# Bulk modulus and volume per atom of crystals that contain oxygen

This table holds bulk modulus and volume per atom of 6 crystals that contain oxygen. Each value is a PBE result from GPAW. PBE usually gives volumes slightly larger than measured, and so densities slightly too low.

| crystal | bulk modulus (GPa) | volume per atom (Å³) |
|---|---|---|
| WO2 (rutile) | 290.76 | 11.245 |
| HfO2 (Pca2_1) | 209.13 | 11.404 |
| In2O3 (P-3m1) | 103.83 | 12.951 |
| ZrSiO4 (F-43m) | 102.08 | 23.767 |
| SnO2 (Fd-3m) | 77.16 | 29.266 |
| BaCaTi2O6 (P4mm) | 72.03 | 12.864 |

As a rule, where the bulk modulus is higher, the volume per atom is smaller. ZrSiO4 and BaCaTi2O6 go against this. ZrSiO4 has the higher bulk modulus (102.08 GPa against 72.03 GPa), yet its volume per atom is larger: 23.767 Å³ against 12.864 Å³. The volume per atom ranges from 11.245 Å³ for WO2 to 29.266 Å³ for SnO2.